Results for crystals of space group P-6: lattice parameter a and density of states near the Fermi level

This section reports calculated lattice parameter a and density of states near the Fermi level for 13 crystals of space group P-6. All values were obtained with PBEsol as implemented in GPAW.

| crystal | a (Å) | DOS within 0.2 eV of the Fermi level (states/eV per atom) |
|---|---|---|
| Ru3Mo3SiGe2 | 6.196 | 1.04 |
| Ir3Mo3SiGe2 | 6.236 | 0.93 |
| Ti3Co3SiGe2 | 6.040 | 0.77 |
| Pd3Ir3Si2Ge | 6.343 | 0.67 |
| Hf3Co3Si2Ge | 6.257 | 0.67 |
| Ta2VP3 | 6.087 | 0.49 |
| Ta2MoN3 | 5.151 | 0.42 |
| TaWMoP3 | 5.624 | 0.32 |
| TiTa2N3 | 5.140 | 0.24 |
| Pd6SiGe2 | 6.609 | 0.21 |
| Pt6Si2Ge | 6.556 | 0.20 |
| Ta2VN3 | 5.087 | 0.19 |
| Pd3Pt3Si2Ge | 6.496 | 0.19 |

For the 4 crystals that contain molybdenum, the density of states near the Fermi level averages 0.68 states/eV per atom. The corresponding figure for the other crystals is 0.40 states/eV per atom. In this table, the lattice parameter a shows no clear dependence on the density of states near the Fermi level.

Calculations of this kind do not establish whether all of these crystals can be synthesised, and some of them exist only on paper.